Calculated change in volume per atom, distance to the site's neighbours and substitution energy for arsenic-doped crystals that contain selenium

The table lists change in volume per atom, distance to the site's neighbours and substitution energy for 10 arsenic-doped crystals that contain selenium. I calculated every value with PBE+D3(BJ), running VASP 6.6.1.

| crystal | crystal structure | defect | change in volume (%) | mean distance to neighbours (Å) | substitution energy (eV) |
|---|---|---|---|---|---|
| TiMoSe4 | P-6m2 | As-doped, cell of 24 atoms | -0.66 | 2.5446 | 1.39 |
| ReMo3Se3S5 | Pm | As-doped, cell of 24 atoms | -0.35 | 2.5480 | 0.17 |
| Ta2W2Te3Se5 | P3m1 | As-doped, cell of 36 atoms | -0.25 | 2.5884 | 1.67 |
| ZrHfTe3Se | P3m1 | As-doped, cell of 36 atoms | -0.79 | 2.6271 | 0.79 |
| Hf2TeSe3 | P3m1 | As-doped, cell of 24 atoms | -1.40 | 2.6444 | 1.82 |
| ZrHfSeS3 | P3m1 | As-doped, cell of 36 atoms | -0.94 | 2.6846 | 2.25 |
| Sn2TeSeS2 | P3m1 | As-doped, cell of 24 atoms | -1.15 | 2.7034 | 0.57 |
| SnSeS | P6_3mc | As-doped, +0.75% biaxial strain in the (0001) plane, cell of 24 atoms | 0.24 | 2.7560 | 1.64 |
| InSbTe2Se | R3m | As-doped, cell of 35 atoms | -2.21 | 2.9301 | 0.78 |
| BiSbTe2Se | R3m | As-doped, cell of 35 atoms | -0.78 | 2.9693 | 1.17 |

In terms of substitution energy, the range runs from 0.17 eV for As-doped ReMo3Se3S5 up to 2.25 eV for As-doped ZrHfSeS3. I can't see any clear relation between the change in volume per atom and the substitution energy in this table. Taking the 3 crystals that contain hafnium, the mean substitution energy is 1.62 eV, against 1.06 eV for the rest. All defects here are neutral. Their energies refer to atoms exchanged with the pure elements.